## Density, minimum direct gap, effective hole mass and lattice parameter a for a set of crystals of space group P4mm that contain oxygen

We report the density, minimum direct gap, effective hole mass and lattice parameter a of 11 crystals of space group P4mm that contain oxygen. The values were obtained from rev-vdW-DF2 calculations in VASP 6.6.1.

```
crystal    density (g/cm³)  minimum direct gap (eV)  hole mass (mₑ)  a (Å)
MgGeSn4O6             5.46                     1.06           1.568   3.84
MgSn5O6               5.51                     1.52           1.343   3.87
AlSbO3                5.66                     2.03           0.449   3.59
SnPbO2                7.83                     1.89           1.931   3.92
MgGe2O3               3.95                     1.56           1.319   3.73
TiGeO3                4.43                     2.67           0.642   3.75
ZnSn5O6               5.88                     1.31           1.247   3.86
MgGe3O4               4.21                     1.54           1.281   3.71
ZnGe2O3               4.79                     1.48           0.965   3.73
MgPb3O4               7.87                     1.95           2.010   4.02
CdPb3O4               8.61                     1.58           0.875   4.16
```

Crystals with a higher density tend to have a larger lattice parameter a as well. AlSbO3 and TiGeO3 run against this tendency. AlSbO3 has the higher density of the two (5.66 g/cm³ against 4.43 g/cm³), yet its lattice parameter a is smaller (3.59 Å against 3.75 Å).

The largest lattice parameter a in the table belongs to CdPb3O4, at 4.16 Å, and the smallest lattice parameter a to AlSbO3, at 3.59 Å. Averaged over the 3 crystals that contain lead, the lattice parameter a is 4.03 Å, against 3.76 Å for the rest.